This table contains calculated ionisation energy, band gap and electron affinity for 9 films that contain chlorine. Method: SCAN. Code: VASP. The geometries were taken from a prior relaxation with r2SCAN.

<table>
<tr><th>crystal</th><th>crystal structure</th><th>film</th><th>ionisation energy (eV)</th><th>band gap (eV)</th><th>electron affinity (eV)</th></tr>
<tr><td>CuAgCl2(001)</td><td>–</td><td>11 Å, Cu at the surface</td><td>5.38</td><td>0.8</td><td>4.6</td></tr>
<tr><td>YH2Cl(11-20)</td><td>P6/mmm</td><td>15.2 Å</td><td>4.80</td><td>1.4</td><td>3.4</td></tr>
<tr><td>Ba2PCl(11-20)</td><td>R-3m</td><td>9.2 Å</td><td>3.03</td><td>1.5</td><td>1.5</td></tr>
<tr><td>AgCl(001)</td><td>–</td><td>11 Å, Ag at the surface</td><td>5.81</td><td>1.5</td><td>4.3</td></tr>
<tr><td>NaAgCl2(001)</td><td>–</td><td>11 Å, Na at the surface</td><td>5.01</td><td>2.3</td><td>2.7</td></tr>
<tr><td>LiAgCl2(001)</td><td>–</td><td>11 Å, Li at the surface</td><td>5.68</td><td>2.5</td><td>3.2</td></tr>
<tr><td>CsCl(110)</td><td>CsCl type</td><td>14.1 Å</td><td>5.69</td><td>5.1</td><td>0.5</td></tr>
<tr><td>SrCl2(110)</td><td>fluorite</td><td>22.0 Å</td><td>6.47</td><td>5.3</td><td>1.1</td></tr>
<tr><td>CaCl2(111)</td><td>fluorite</td><td>3.8 Å</td><td>7.70</td><td>5.6</td><td>2.1</td></tr>
</table>

Crystals with a larger electron affinity tend to have a smaller band gap. Counter to this, LiAgCl2(001) combines a larger electron affinity than Ba2PCl(11-20) (3.2 eV against 1.5 eV) with a larger band gap (2.5 eV against 1.5 eV).